### Crystals of space group Cm that contain arsenic: volume per atom and formation energy

This table holds calculated values of the volume per atom and formation energy for 11 crystals of space group Cm that contain arsenic. The calculations were done in MACE at the MACE-MPA-0 level. The mean atomic mass is simply worked out from the formula, so it is not a result of the calculations.

```
crystal       mean atomic mass (u)  volume per atom (Å³)  formation energy (eV/atom)
Ga4InSb2As3                  86.20                  27.3                      -0.236
Ga3InSb2AsP                  84.18                  27.3                      -0.216
Ga2In6SbAsP6                 75.68                  26.6                      -0.238
GaInAsP                      72.61                  25.2                      -0.281
Ga3In3As2P4                  68.95                  24.7                      -0.292
Al2Ga3InAs6                  68.96                  24.5                      -0.363
Ga4SbAs2P                    72.68                  24.3                      -0.295
Al5InAs6                     58.27                  24.2                      -0.435
GaAlAs2                      61.64                  23.6                      -0.421
Al3Ga5As8                    64.31                  23.5                      -0.403
TaWMoAsP2                    99.60                  15.1                      -0.479
```

Although Ga4SbAs2P and Al5InAs6 share nearly the same volume per atom, 24.3 Å³ and 24.2 Å³, they differ clearly in formation energy, which is -0.295 eV/atom for Ga4SbAs2P and -0.435 eV/atom for Al5InAs6. Crystals with a larger volume per atom mostly have a higher formation energy as well, although this is a tendency rather than a strict rule. Compare Al5InAs6 with Al3Ga5As8. Although the volume per atom of Al5InAs6 (24.2 Å³) is larger than that of Al3Ga5As8 (23.5 Å³), the formation energy of Al5InAs6 (-0.435 eV/atom) is lower than that of Al3Ga5As8 (-0.403 eV/atom).